## Mean nearest-neighbour distance, Fermi velocity and density of states near the Fermi level of crystals of two elements

For 12 crystals of two elements, the mean nearest-neighbour distance, Fermi velocity and density of states near the Fermi level were calculated with PBE+rVV10L. The program used was VASP. The table below shows the results.

| crystal | mean nearest-neighbour distance (Å) | mean Fermi velocity (×10⁵ m/s) | DOS within 0.2 eV of the Fermi level (states/eV per atom) |
|---|---|---|---|
| NbB2 (P6/mmm) | 2.0090 | 8.151 | 0.34 |
| LuB2 (P6/mmm) | 2.1185 | 6.894 | 0.29 |
| SnH (P4_2/mmc) | 2.1768 | 11.405 | 0.30 |
| AlCu (Pmmn) | 2.5330 | 8.022 | 0.26 |
| TiSe2 (CdI2 type) | 2.5583 | 3.838 | 0.31 |
| YGa2 (P6/mmm) | 2.6753 | 6.341 | 0.42 |
| FePt (P4/mmm) | 2.6853 | 5.079 | 0.66 |
| NbPd3 (I4/mmm) | 2.7682 | 4.468 | 0.48 |
| LaGa2 (P6/mmm) | 2.7723 | 4.697 | 0.54 |
| AlSb (Pmmn) | 2.8032 | 8.807 | 0.44 |
| TiAl (P4/mmm) | 2.8183 | 3.655 | 0.91 |
| Hf2Au (I4/mmm) | 2.9686 | 4.889 | 0.36 |

The density of states near the Fermi level is highest for TiAl, at 0.91 states/eV per atom, and lowest for AlCu, at 0.26 states/eV per atom. The density of states near the Fermi level and the mean nearest-neighbour distance tend to rise together: a higher density of states near the Fermi level usually goes with a larger mean nearest-neighbour distance. Compare FePt and Hf2Au. FePt has the higher density of states near the Fermi level, 0.66 states/eV per atom against 0.36 states/eV per atom. Its mean nearest-neighbour distance, however, is smaller: 2.6853 Å against 2.9686 Å.